**Energy above the bulk, mean nearest-neighbour distance, band gap and ionisation energy of sheets that contain silicon**

For 8 sheets that contain silicon, the table gives energy above the bulk, mean nearest-neighbour distance, band gap and ionisation energy as calculated with HSE06+D3 in VASP.

```
crystal,form,energy above the bulk (J/m²),mean nearest-neighbour distance (Å),band gap (eV),ionisation energy (eV)
SiSbTe3,2 layers,0.2,2.58,1.28,5.075
SiBiTe3,3 layers,0.2,2.60,1.51,5.367
InSiTe3,3 layers,0.2,2.56,1.18,5.585
SiTe2,2 layers,0.2,2.51,1.93,5.585
ScSiTe3,single layer,0.2,2.55,1.33,5.829
YSiTe3,3 layers,0.2,2.59,1.56,6.148
SiS2,2 layers,0.3,2.29,2.28,7.018
Al2Si4O11,2 layers,0.2,1.63,6.22,8.133
```

Crystals with a higher ionisation energy mostly have a larger band gap as well. Against this tendency, InSiTe3 has a higher ionisation energy than SiBiTe3 (5.585 eV against 5.367 eV) and yet a smaller band gap (1.18 eV against 1.51 eV). Al2Si4O11 has the largest band gap, 6.22 eV, and InSiTe3 the smallest, 1.18 eV.